We have now completed PBE calculations in the unnamed plane-wave code for 9 aluminium-doped crystals that contain silicon, and the table below gives the resulting change in volume per atom and distance to the site's neighbours for each of them.

<table>
<tr><th>crystal</th><th>crystal structure</th><th>defect</th><th>change in volume (%)</th><th>mean distance to neighbours (Å)</th></tr>
<tr><td>SiGe3</td><td>R3m</td><td>Al-doped, cell of 64 atoms</td><td>0.09</td><td>2.466</td></tr>
<tr><td>Si2GeSn</td><td>R3m</td><td>Al-doped, cell of 28 atoms</td><td>0.45</td><td>2.578</td></tr>
<tr><td>SiGeO4</td><td>Cmmm</td><td>Al-doped, cell of 48 atoms</td><td>0.94</td><td>1.898</td></tr>
<tr><td>Si7Sn</td><td>Pmm2</td><td>Al-doped, cell of 32 atoms</td><td>-1.16</td><td>2.451</td></tr>
<tr><td>Si</td><td>diamond</td><td>Al-doped, cell of 54 atoms</td><td>0.50</td><td>2.429</td></tr>
<tr><td>TaSiC2</td><td>P3m1</td><td>Al-doped, cell of 48 atoms</td><td>0.59</td><td>2.038</td></tr>
<tr><td>Si3Ge2SnN8</td><td>Pm</td><td>Al-doped, cell of 42 atoms</td><td>1.34</td><td>1.907</td></tr>
<tr><td>Si5Ge3Sn6</td><td>Cm</td><td>Al-doped, cell of 28 atoms</td><td>-1.71</td><td>2.651</td></tr>
<tr><td>WMoSi3Ge</td><td>Amm2</td><td>Al-doped, cell of 36 atoms</td><td>-0.09</td><td>2.656</td></tr>
</table>

The largest change in volume per atom in the table belongs to Al-doped Si3Ge2SnN8 (1.34 %), and the smallest to Al-doped Si5Ge3Sn6 (-1.71 %). As the distance to the site's neighbours becomes larger, the change in volume per atom generally becomes smaller, though a few crystals may depart from this pattern. Against this trend, Al-doped Si2GeSn combines a larger distance to the site's neighbours than Al-doped Si7Sn (2.578 Å versus 2.451 Å) with a change in volume per atom that is larger (0.45 % versus -1.16 %). Al-doped Si5Ge3Sn6 and Al-doped WMoSi3Ge have almost the same distance to the site's neighbours (2.651 Å and 2.656 Å), yet their change in volume per atom differs clearly, at -1.71 % and -0.09 %.